Point defects in crystals that contain gold: outward shift of the neighbours, defect formation energy and density of states near the Fermi level

This table holds calculated outward shift of the neighbours, defect formation energy and density of states near the Fermi level for 10 point defects in crystals that contain gold. The calculations used PBE and were run in VASP.

| crystal | crystal structure | defect | mean outward shift of neighbours (Å) | defect formation energy (eV) | DOS within 0.4 eV of the Fermi level (states/eV per atom) |
|---|---|---|---|---|---|
| AuSb2 | Pa-3 | Sb vacancy, cell of 23 atoms | −0.10 | 1.0 | 0.474 |
| Au2Bi | cubic Laves | Au-on-Bi antisite, cell of 24 atoms | −0.05 | 1.0 | 0.308 |
| MgBe4Au3 | R3 | Mg-on-Au antisite, cell of 32 atoms | 0.06 | 0.9 | 0.229 |
| CoAuSi4 | C2/m | Au vacancy, −0.8% biaxial strain in the (10-10) plane, cell of 23 atoms | −0.19 | 0.6 | 0.294 |
| AlAu2 | I4/mmm | Al vacancy, cell of 26 atoms | −0.06 | 0.5 | 0.290 |
| LuAu | CsCl type | Lu vacancy, cell of 31 atoms | 0.15 | 0.4 | 0.562 |
| CuAuSn2 | R3 | Cu vacancy (site 1 of 3), cell of 23 atoms | −0.06 | 0.2 | 0.381 |
| Zr4CoAu | I422 | Co-on-Au antisite, cell of 24 atoms | −0.11 | 0.2 | 1.336 |
| Cu2Au | CdI2 type | Cu-on-Au antisite, cell of 27 atoms | −0.05 | −0.1 | 0.325 |
| Ag2AuIr | Pmm2 | Ir vacancy, cell of 31 atoms | −0.02 | −0.1 | 0.658 |

We find no clear trend of the defect formation energy with the outward shift of the neighbours in this set. The outward shift of the neighbours ranges from −0.19 Å for the Au vacancy in CoAuSi4 to 0.15 Å for the Lu vacancy in LuAu.